This covers 8 crystals of space group C2/m. The longitudinal speed of sound and maximum zone-centre phonon frequency without LO shift in the table were all obtained from PET-MAD-S 1.6 calculations in UPET.

```
crystal    longitudinal speed of sound (km/s)  max. phonon at Γ, no LO shift (cm⁻¹)
TaMoC2                                  6.221                                 682.3
Ta3Nb2C5                                5.883                                 592.1
Hf3CN2                                  5.670                                 611.7
Li3Os4Si3                               4.887                                 567.4
W6Mo                                    4.666                                 213.6
Ga6SbPS4                                3.810                                 260.1
Pb3SeS2                                 3.378                                 217.8
Pb2SeS                                  3.309                                 201.9
```

The highest longitudinal speed of sound here belongs to TaMoC2, at 6.221 km/s. The lowest longitudinal speed of sound belongs to Pb2SeS, at 3.309 km/s. Crystals with a higher maximum zone-centre phonon frequency without LO shift mostly have a higher longitudinal speed of sound as well, though not in every case. A case that breaks the pattern is Hf3CN2. Its maximum zone-centre phonon frequency without LO shift is higher than that of Ta3Nb2C5 (611.7 cm⁻¹ vs. 592.1 cm⁻¹), and still its longitudinal speed of sound is lower, 5.670 km/s against 5.883 km/s for Ta3Nb2C5. The 3 crystals that contain sulfur have a mean longitudinal speed of sound of 3.499 km/s. The rest come to 5.465 km/s.